The table below collects the work function and density of states near the Fermi level for 8 films with (100) faces, computed with PBE+D3(BJ) in CP2K 2026.2. For the structures, we used ones already relaxed with PBE, a separate method from the one used here.

| crystal | crystal structure | film | work function (eV) | DOS within 0.2 eV of the Fermi level (states/eV per atom) |
|---|---|---|---|---|
| Au9HgSn2(100) | C2 | 8.7 Å | 4.566 | 0.318 |
| Ag3Sn(100) | Pmmn | 9.8 Å | 4.449 | 0.274 |
| AlAu(100) | P2_1/m | 12.8 Å | 4.444 | 0.270 |
| Ga3AsN2(100) | I-4m2 | 5.3 Å | 4.171 | 0.147 |
| Na2Au3(100) | Immm | 7.1 Å | 4.103 | 0.376 |
| CuAuSn4Bi4(100) | C2 | 13.2 Å | 4.097 | 0.450 |
| LaAl3Cu(100) | I4mm | 8.6 Å | 3.898 | 0.596 |
| Li2Mg(100) | Cmcm | 4.9 Å | 2.933 | 0.520 |

Of all the crystals here, LaAl3Cu(100) gives the highest density of states near the Fermi level, 0.596 states/eV per atom, and Ga3AsN2(100) the lowest density of states near the Fermi level, 0.147 states/eV per atom. There's a trend here: go to a higher density of states near the Fermi level and the work function tends to be smaller. One exception is Au9HgSn2(100) against Ga3AsN2(100): Au9HgSn2(100) has the higher density of states near the Fermi level (0.318 states/eV per atom against 0.147 states/eV per atom), yet its work function is larger, 4.566 eV against 4.171 eV.